## Calculated band gaps of crystals that contain magnesium

Using VASP at the vdW-DF-cx level, the band gaps were obtained for 8 crystals that contain magnesium. They are listed below. The crystal structures had previously been relaxed with HSE06. Unlike the other columns, the mean atomic mass comes directly from the formula.

```
crystal	band gap (eV)	mean atomic mass (u)
MgGeO3 (R-3)	4.2	28.99
MgCN2 (P6_3/mmc)	3.8	16.08
MgSe (rock salt)	1.9	51.64
Mg6TeSe5 (C2/m)	1.5	55.69
Mg3N2 (P6_3/mmc)	1.5	20.19
Mg6Te5Se (C2/m)	0.6	71.90
Mg3Te2Se (Immm)	0.6	67.85
MgTe (rock salt)	0.6	75.95
```

Crystals with a higher mean atomic mass mostly have a smaller band gap. MgSe and Mg3N2 go against this: MgSe has the higher mean atomic mass (51.64 u against 20.19 u), yet its band gap is larger (1.9 eV against 1.5 eV). Crystals that contain tellurium (4 of them) have an average band gap of 0.8 eV, and the others one of 2.9 eV.